Calculated distance to the site's neighbours and change in volume per atom for 14 point defects in crystals that contain iron are given in the table. The calculations used SevenNet-0 as implemented in SevenNet.

| crystal | crystal structure | defect | mean distance to neighbours (Å) | change in volume (%) |
|---|---|---|---|---|
| ThFe2 | cubic Laves | 25% Hf | 3.0278 | -4.0 |
| Al2Fe3Cu3 | R-3m | 16.7% Co | 2.6720 | -0.6 |
| Fe3Ge | Cu3Au type | Ga-doped, cell of 32 atoms | 2.5799 | 0.0 |
| FePd3 | Cu3Au type | Zn-doped, cell of 32 atoms | 2.7812 | 0.1 |
| FeCu2SnS4 | Fmm2 | Sb-doped, cell of 32 atoms | 2.5884 | 0.3 |
| LaFeSi | P4/nmm | Mn-doped, cell of 24 atoms | 2.3727 | 0.4 |
| HfFe2 | cubic Laves | 25% Zr | 2.9479 | 0.6 |
| FeRh | CsCl type | 12.5% Mn | 2.6840 | 0.8 |
| FeNi | P4/mmm | Pd-doped, cell of 32 atoms | 2.5788 | 1.1 |
| Fe2Co3Ni3 | P4mm | 8.33% Pt | 2.5694 | 1.2 |
| Fe3Co4Ni5 | Pm | 10% Au | 2.5928 | 2.8 |
| Al2FeB6 | R-3m | 12.5% Ge | 2.4593 | 3.1 |
| CrFeN2 | P3m1 | 12.5% S | 2.2446 | 3.8 |
| AlFe2O4 | spinel | Pb-doped, cell of 28 atoms | 2.2471 | 7.1 |

The change in volume per atom ranges from -4.0 % for ThFe2 with 25% Hf to 7.1 % for Pb-doped AlFe2O4. The distance to the site's neighbours and the change in volume per atom broadly move in opposite directions. Crystals with a larger distance to the site's neighbours mostly have a smaller change in volume per atom. An exception is Fe3Co4Ni5 with 10% Au: its distance to the site's neighbours (2.5928 Å) is larger than that of Mn-doped LaFeSi (2.3727 Å), yet its change in volume per atom (2.8 %) is larger than that of Mn-doped LaFeSi (0.4 %). Averaged over the 3 crystals that contain aluminium, the change in volume per atom is 3.2 %. For the rest of the table the mean is 0.6 %.